### Calculated band gap, electron affinity and ionisation energy across films with (110) faces

The values of band gap, electron affinity and ionisation energy in the table come from PBE+D4 calculations in CP2K on 8 films with (110) faces. The crystal structures stem from an earlier PBE relaxation.

```
crystal         crystal structure    film  band gap (eV)  electron affinity (eV)  ionisation energy (eV)
NaC(110)                 I4_1/acd   4.8 Å           3.75                   0.960                     4.7
BaSrCl2F2(110)               Imma   6.5 Å           5.04                   1.492                     6.5
ZnO(110)              zinc blende   6.5 Å           1.38                   4.653                     6.0
AlHO2(110)                   Pnma   6.9 Å           3.14                   2.765                     5.9
InCuSe2(110)                I-42d   8.3 Å           0.61                   4.368                     5.0
AlN(110)                rock salt  10.1 Å           1.09                   3.581                     4.7
BaO(110)                rock salt   9.9 Å           1.37                   1.250                     2.6
InN(110)              zinc blende   8.9 Å           0.43                   4.766                     5.2
```

A larger electron affinity tends to go with a smaller band gap in this set. ZnO(110) and AlN(110) run against this tendency: ZnO(110) has the larger electron affinity of the two (4.653 eV against 3.581 eV), yet its band gap, 1.38 eV, is larger than that of AlN(110), 1.09 eV. BaSrCl2F2(110) shows the largest band gap in the table (5.04 eV), while InN(110) shows the smallest (0.43 eV).